The table below lists the band gap and volume per atom of 11 crystals that contain thallium, all calculated with TPSS in VASP 6.6.1.

| crystal | structure | band gap (eV) | volume per atom (Å³) |
|---|---|---|---|
| TlBi2 | P6/mmm | 0.0 | 31.73 |
| TlAs2 | P6/mmm | 0.0 | 22.96 |
| TlSb2 | P6/mmm | 0.0 | 28.66 |
| AlTlAsP | P3m1 | 0.0 | 25.49 |
| TlGeI3 | cubic perovskite | 0.5 | 39.70 |
| Tl3AsSe3 | R3m | 0.6 | 29.54 |
| ScTlS2 | P6_3/mmc | 1.0 | 23.14 |
| Tl3AsS3 | R3m | 1.0 | 27.17 |
| Tl3AsO3 | R3m | 1.4 | 21.29 |
| TlI | CsCl type | 1.7 | 37.85 |
| TlBr | CsCl type | 1.9 | 31.86 |

If you compare the band gap column with the volume per atom column, there is no clear pattern between them in this set.